This page collects calculated band gap and surface energy for 7 films that contain gallium. The calculations were carried out in GPAW at the LDA level.

| crystal | crystal structure | film | band gap (eV) | surface energy (J/m²) |
|---|---|---|---|---|
| MnGaSn(100) | P4/nmm | 6.1 Å | 0.00 | 1.35 |
| ZnGaNiBi(11-20) | P3m1 | 4.1 Å | 0.00 | 0.88 |
| Ga2AsP(11-20) | P3m1 | 7.8 Å | 1.47 | 0.77 |
| LiMg2Ga(110) | Heusler | 4.6 Å | 0.00 | 0.71 |
| GaAlSb2(11-20) | R3m | 8.6 Å | 0.61 | 0.67 |
| GaCuSe2(110) | I-42d | 7.8 Å | 1.10 | 0.55 |
| GaInBi2(001) | P-4m2 | 4.7 Å | 0.00 | 0.35 |

The surface energy of MnGaSn(100), 1.35 J/m², is the highest value in the table. At the other end, 0.35 J/m² is obtained for GaInBi2(001). Between surface energy and band gap, no clear connection can be made out for these crystals.